**Substitution energy, change in volume per atom and distance to the site's neighbours of oxygen-doped crystals**

This table covers 7 oxygen-doped crystals. For each crystal it gives substitution energy, change in volume per atom and distance to the site's neighbours. The values come from PBEsol calculations run in Quantum ESPRESSO.

```
crystal   crystal structure                                                                defect  substitution energy (eV)  change in volume (%)  mean distance to neighbours (Å)
Ti4Al2BC              P-3m1                                             O-doped, cell of 32 atoms                     -3.80                  -0.9                           2.1092
GaAlN2                P-4m2                                             O-doped, cell of 32 atoms                     -0.62                   0.9                           1.9918
Hf4CN2                I-4m2                                             O-doped, cell of 35 atoms                     -1.50                   0.0                           2.3144
BN                 wurtzite  O-doped, −0.75% biaxial strain in the (0001) plane, cell of 36 atoms                      3.11                   0.3                           1.6490
AlN               rock salt                                             O-doped, cell of 32 atoms                      1.03                   2.0                           2.0950
InN                wurtzite                                             O-doped, cell of 36 atoms                     -2.44                   0.6                           2.2230
YSc4N5                 R-3m                                             O-doped, cell of 30 atoms                     -3.23                  -0.3                           2.3370
```

Sorting by distance to the site's neighbours gives a rough picture of the substitution energy. Crystals with a larger distance to the site's neighbours mostly have a lower substitution energy. The tendency does not hold for every pair. For O-doped Hf4CN2, the distance to the site's neighbours is larger than for O-doped Ti4Al2BC (2.3144 Å and 2.1092 Å), but the substitution energy is higher (-1.50 eV and -3.80 eV). O-doped Ti4Al2BC and O-doped AlN have nearly the same distance to the site's neighbours, 2.1092 Å and 2.0950 Å. Their substitution energy differs clearly, with -3.80 eV for O-doped Ti4Al2BC and 1.03 eV for O-doped AlN.

Each defect is neutral. Its energy is computed for exchange of atoms with the pure elements.